The table lists distance to the site's neighbours and change in volume per atom for 14 point defects in crystals that contain iridium, calculated with PET-OMat-S in UPET 0.3.1.

| crystal | crystal structure | defect | mean distance to neighbours (Å) | change in volume (%) |
|---|---|---|---|---|
| KIr4O8 | I4/m | 12.5% F | 2.298 | −0.482 |
| LiBeCuIr | F-43m | 25% Ni | 2.392 | −1.706 |
| Ni3IrSi4 | Pm | 6.25% Al | 2.524 | 0.389 |
| La2Pd3IrGe4 | P4mm | 25% Zn | 2.546 | −0.314 |
| Ir2SbAsS2 | P2_1 | Te-doped, cell of 24 atoms | 2.557 | 0.150 |
| Co5Ir3 | Fmm2 | 16.7% Au, −3.6% biaxial strain in the (100) plane | 2.603 | 2.631 |
| Co2Ir | P-3m1 | 12.5% Ni, −0.8% biaxial strain in the (0001) plane | 2.624 | −0.484 |
| YIr2 | cubic Laves | Ni-doped, cell of 24 atoms | 2.629 | −0.984 |
| Co5Ir5Ru2 | P3m1 | 6.67% Pt | 2.661 | 0.270 |
| LiIr3 | Imm2 | 3.7% Pd | 2.701 | 0.118 |
| CrIr3 | Cu3Au type | Ti-doped, cell of 32 atoms | 2.730 | 0.570 |
| PtIrMo6 | Pm-3 | Fe-doped, cell of 32 atoms | 2.741 | −0.626 |
| LuIr | CsCl type | 12.5% Sc | 2.861 | −1.270 |
| ThIr | Cmcm | Zn-doped, cell of 24 atoms | 3.079 | 0.890 |

Distance to the site's neighbours and change in volume per atom look unrelated across these entries. A pair close in distance to the site's neighbours is Co5Ir3 with 16.7% Au and Ni-doped YIr2 (2.603 Å, 2.629 Å). Their changes in volume per atom are 2.631 % and −0.984 %.